For 11 crystals of space group R3m, the volume per atom, elastic constant C11 and Young's modulus given here were computed with SevenNet-0, using SevenNet.

| crystal | volume per atom (Å³) | C11 (GPa) | Young's modulus (GPa) |
|---|---|---|---|
| Al4Sb3As | 28.45 | 79.79 | 52.88 |
| Mg4TeSeS2 | 26.69 | 72.23 | 45.96 |
| AlGa3Cd4As4S4 | 24.72 | 73.70 | 44.84 |
| GaAlAs2 | 23.64 | 107.79 | 77.94 |
| Si5Ge2Pb | 23.58 | 88.51 | 27.12 |
| Nb2MnCoSb2 | 17.90 | 200.63 | 91.84 |
| Li2Mg2PN | 13.92 | 128.14 | 116.74 |
| NaTi4BiO8 | 12.35 | 181.56 | 73.99 |
| Zn2Ga2CdO6 | 12.22 | 185.72 | 94.05 |
| LuAlO3 | 11.43 | 266.63 | 213.74 |
| TaSi4C5 | 11.14 | 349.40 | 251.22 |

At 28.45 Å³, the volume per atom of Al4Sb3As is the largest listed, whereas that of TaSi4C5, at 11.14 Å³, is the smallest. As a rule, though with exceptions, a crystal whose volume per atom is larger has a lower elastic constant C11. Among the crystals that break the pattern are Nb2MnCoSb2 and NaTi4BiO8, where a larger volume per atom for Nb2MnCoSb2 (17.90 Å³ against 12.35 Å³) goes with a higher elastic constant C11 (200.63 GPa against 181.56 GPa). A mean volume per atom of 25.60 Å³ is found for the 3 crystals that contain arsenic, compared with 16.15 Å³ for all other entries.